Calculated values, optB88-vdW in SIESTA 5.4.2: densities of states near the Fermi level for 7 crystals of space group C2/m, one row per crystal. The crystal structures had been relaxed with PBE before these calculations. Unlike the other columns, the mean atomic mass is not computed but read off the formula.

```
crystal    mean atomic mass (u)  DOS within 0.2 eV of the Fermi level (states/eV per atom)
Ni3Sn4                     93.0                                                       0.45
Cd2Ni3Sn2                  91.2                                                       0.58
Ir2B3                      83.4                                                       0.31
WMoSi4                     65.4                                                       0.08
MoP2                       52.6                                                       0.24
Ni3P2Cl2                   44.1                                                       0.47
Sc2CoMoO6                  34.1                                                       0.60
```

Sc2CoMoO6 has the highest density of states near the Fermi level in the table (0.60 states/eV per atom), and WMoSi4 has the lowest density of states near the Fermi level (0.08 states/eV per atom). Sorting by the density of states near the Fermi level does not bring the mean atomic mass into any recognisable order. Taking only the 3 crystals that contain nickel, I get a mean density of states near the Fermi level of 0.50 states/eV per atom. The others give 0.31 states/eV per atom.